Calculations with PBE, performed in Quantum ESPRESSO, provide the maximum shift of a host atom, outward shift of the neighbours and density of states near the Fermi level of the 8 point defects in crystals that contain bismuth shown below.

| crystal | crystal structure | defect | max. shift of a host atom (Å) | mean outward shift of neighbours (Å) | DOS within 0.4 eV of the Fermi level (states/eV per atom) |
|---|---|---|---|---|---|
| YBi | rock salt | Bi vacancy, cell of 31 atoms | 0.0 | 0.02 | 0.27 |
| La4BiSb | I4mm | Bi vacancy, cell of 29 atoms | 0.1 | 0.00 | 1.35 |
| PdBi | NiAs type | Pd vacancy, cell of 31 atoms | 0.1 | −0.05 | 0.52 |
| NaBi | P4/mmm | Bi vacancy, cell of 31 atoms | 0.1 | −0.02 | 0.41 |
| Li5Bi | R32 | Li vacancy (next to 3 Bi and 9 Li), cell of 23 atoms | 0.1 | −0.04 | 0.38 |
| In5Bi | R-3m | In-on-Bi antisite, cell of 24 atoms | 0.1 | −0.11 | 0.42 |
| Au2Bi | cubic Laves | Au-on-Bi antisite, cell of 24 atoms | 0.1 | −0.05 | 0.31 |
| Ti4GaBiC2 | P-6m2 | Ga-on-C antisite, cell of 32 atoms | 0.2 | 0.24 | 0.57 |

Among these crystals, the Ga-on-C antisite in Ti4GaBiC2 shows the largest outward shift of the neighbours (0.24 Å), while the In-on-Bi antisite in In5Bi shows the smallest (−0.11 Å). No clear relation between the outward shift of the neighbours and the density of states near the Fermi level is apparent in this table.